### Films with (010) faces: band gap, ionisation energy and electron affinity

This page collects calculated band gap, ionisation energy and electron affinity for 10 films with (010) faces. The calculations used RPBE as implemented in SIESTA. All calculations start from structures relaxed with PBEsol.

| crystal | crystal structure | film | band gap (eV) | ionisation energy (eV) | electron affinity (eV) |
|---|---|---|---|---|---|
| NbVO5(010) | Cm | 9.3 Å | 1.7 | 6.3 | 4.66 |
| ScInN2(010) | Pna2_1 | 10.6 Å | 1.8 | 4.1 | 2.29 |
| Sc2AlN3(010) | C2/c | 13.9 Å | 0.5 | 3.6 | 3.10 |
| AgPS3(010) | C2/m | 6.7 Å | 1.9 | 5.5 | 3.54 |
| MgZn3O4(010) | Cm | 6.5 Å | 2.1 | 5.5 | 3.33 |
| Sr2Si(010) | Pnma | 10.2 Å | 0.5 | 1.5 | 1.00 |
| NbGaO4(010) | Cmmm | 6.7 Å | 2.9 | 7.0 | 4.13 |
| TiO2(010) | P2_1/c | 4.9 Å | 2.9 | 6.3 | 3.38 |
| Si2GeC(010) | Cm | 6.8 Å | 0.3 | 4.8 | 4.48 |
| ZnGeN2(010) | P2_1/c | 15.9 Å | 1.7 | 5.6 | 3.95 |

The electron affinity mostly follows the ionisation energy. A crystal whose ionisation energy is higher usually also has a larger electron affinity. TiO2(010) goes against this tendency. Its ionisation energy is higher than that of Si2GeC(010) (6.3 eV against 4.8 eV), yet its electron affinity is smaller (3.38 eV against 4.48 eV).